**Crystals of space group C2 and their calculated minimum direct gaps**

For 15 crystals of space group C2, the minimum direct gaps given here were obtained from HSE06 calculations carried out with VASP 6.6.1. The crystal structures used here had been relaxed beforehand with PBEsol. The mean atomic mass is fixed by the formula of each crystal and is therefore not a calculated quantity.

```json
[
  {"crystal": "TiSn3Se2S6", "minimum direct gap (eV)": 0.8, "mean atomic mass (u)": 62.9},
  {"crystal": "BiSbSe3", "minimum direct gap (eV)": 1.2, "mean atomic mass (u)": 113.5},
  {"crystal": "Si3Ge5Sn2", "minimum direct gap (eV)": 1.5, "mean atomic mass (u)": 68.5},
  {"crystal": "Cu2B2Te3S", "minimum direct gap (eV)": 1.6, "mean atomic mass (u)": 70.4},
  {"crystal": "Al2Cu2Te3S", "minimum direct gap (eV)": 2.0, "mean atomic mass (u)": 74.5},
  {"crystal": "CaMgZn2Sn2Se8", "minimum direct gap (eV)": 2.3, "mean atomic mass (u)": 76.0},
  {"crystal": "Mg2Cd2Te3Se", "minimum direct gap (eV)": 2.3, "mean atomic mass (u)": 91.9},
  {"crystal": "BaTi2O5", "minimum direct gap (eV)": 4.1, "mean atomic mass (u)": 39.1},
  {"crystal": "ZrSnO4", "minimum direct gap (eV)": 4.4, "mean atomic mass (u)": 45.7},
  {"crystal": "Ti3GeO8", "minimum direct gap (eV)": 5.2, "mean atomic mass (u)": 28.7},
  {"crystal": "ScInSi2O7", "minimum direct gap (eV)": 5.5, "mean atomic mass (u)": 29.8},
  {"crystal": "ZrTi2O6", "minimum direct gap (eV)": 5.6, "mean atomic mass (u)": 31.4},
  {"crystal": "LiScAs2O7", "minimum direct gap (eV)": 5.6, "mean atomic mass (u)": 28.5},
  {"crystal": "HfSiO4", "minimum direct gap (eV)": 6.3, "mean atomic mass (u)": 45.1},
  {"crystal": "HfSi4GeO12", "minimum direct gap (eV)": 6.6, "mean atomic mass (u)": 30.9}
]
```

Among the entries, HfSi4GeO12 has the largest minimum direct gap at 6.6 eV, while TiSn3Se2S6 has the smallest, at 0.8 eV. In general, a higher mean atomic mass goes along with a smaller minimum direct gap in this set. This is not without exceptions. Mg2Cd2Te3Se, whose mean atomic mass of 91.9 u is higher than that of TiSn3Se2S6 (62.9 u), has a minimum direct gap of 2.3 eV, which is larger than the 0.8 eV of TiSn3Se2S6. Taken separately, the 8 crystals that contain oxygen average 5.4 eV in minimum direct gap, and the rest average 1.7 eV.